# The band gaps of crystals that contain titanium from calculation

Below are the band gaps of 9 crystals that contain titanium. They were calculated, not measured. The method was HSE06, and the program was the unnamed code. The geometries come from a prior relaxation with PBEsol. The mean atomic mass is not a result of the calculations. It follows from the formula.

| crystal | structure | mean atomic mass (u) | band gap (eV) |
|---|---|---|---|
| TiWO5 | Pmc2_1 | 45 | 2.17 |
| ZrTiV2O8 | Cm | 31 | 2.74 |
| Ba3ZrTi2O9 | P4/mmm | 50 | 3.25 |
| BaCaTi2O6 | Fm-3m | 37 | 3.34 |
| Ti2VWO8 | Cm | 38 | 0.00 |
| Li2TiWO6 | P4/m | 34 | 2.85 |
| La2TiGaO6 | P4/mmm | 49 | 0.00 |
| TiPb2O6 | C222 | 62 | 2.91 |
| ZrTi | P-6m2 | 70 | 0.00 |

Sorting the crystals by mean atomic mass does not put them in any clear order of band gap.